**Crystals that contain chromium and their density of states near the Fermi level, density and mean nearest-neighbour distance**

For 12 crystals that contain chromium, the density of states near the Fermi level, density and mean nearest-neighbour distance were obtained from LDA calculations carried out with GPAW, and the results are collected in the following table. The mean atomic mass is obtained from the formula, not from the computational results.

| crystal | structure | DOS within 0.2 eV of the Fermi level (states/eV per atom) | density (g/cm³) | mean atomic mass (u) | mean nearest-neighbour distance (Å) |
|---|---|---|---|---|---|
| CrB4 | Pnnm | 0.1 | 4.485 | 19 | 1.773 |
| CrB3 | R-3m | 0.2 | 4.611 | 21 | 1.810 |
| CrC | rock salt | 1.0 | 6.652 | 32 | 1.999 |
| TiCrCN | P4/mmm | 0.8 | 5.934 | 31 | 2.029 |
| TaNbCrC3 | P3m1 | 0.6 | 10.113 | 60 | 2.123 |
| Cr3Si | Pm-3n | 0.7 | 7.027 | 46 | 2.281 |
| Cr2FeSe4 | C2/m | 0.8 | 7.590 | 68 | 2.336 |
| CrCu5 | Cmmm | 0.5 | 8.985 | 62 | 2.496 |
| CrWP2I2 | P-6m2 | 0.5 | 8.081 | 92 | 2.531 |
| MnCrAl2 | Heusler | 0.7 | 5.350 | 40 | 2.531 |
| CrW | Cmmm | 0.7 | 14.702 | 118 | 2.554 |
| CrRh3 | Cu3Au type | 0.9 | 11.698 | 90 | 2.626 |

- As a rule, those crystals whose density is higher also have a mean atomic mass that is higher.
- Not every pair follows the trend. TaNbCrC3, whose density is higher than that of Cr2FeSe4 (10.113 g/cm³ versus 7.590 g/cm³), has a mean atomic mass of 60 u, which is lower than the 68 u found for Cr2FeSe4.
- Although its atoms are heavier, Cr2FeSe4 is the less dense of the two because they take up more room, with a volume per atom of 14.9 Å³ against 9.9 Å³ for TaNbCrC3.

Calculations of this kind do not show whether all of these crystals can be made, and some of them exist only on paper.